## Calculated net spin moment per atom and lattice parameter a of crystals of space group P4/mmm that contain selenium

Using VASP at the PBE level, the net spin moment per atom and lattice parameter a were worked out for 9 crystals of space group P4/mmm that contain selenium, as the table shows.

```
crystal     net moment per atom (μB)   a (Å)
SrFeSe2N                        0.25  5.2006
Sr2TiTaSe6                      0.02  5.0785
Ba2VAlSe6                       0.07  4.9875
KLaRu2Se6                       0.20  4.8764
HfMoSe4                         0.34  4.5416
HfVSe4                          0.33  4.5370
VPbSeO2                         0.21  3.9607
Mn2TeSe                         2.30  3.9602
MnCrSe2                         2.14  3.7841
```

The largest net spin moment per atom belonged to Mn2TeSe (2.30 μB), the smallest to Sr2TiTaSe6 (0.02 μB). Crystals with a larger net spin moment per atom mostly had a smaller lattice parameter a. Not every pair followed this tendency. SrFeSe2N had the larger net spin moment per atom (0.25 μB against 0.07 μB for Ba2VAlSe6), yet its lattice parameter a was larger: 5.2006 Å against 4.9875 Å. Not all of these crystals were necessarily makeable, and calculations like these could not tell. Some existed only on paper.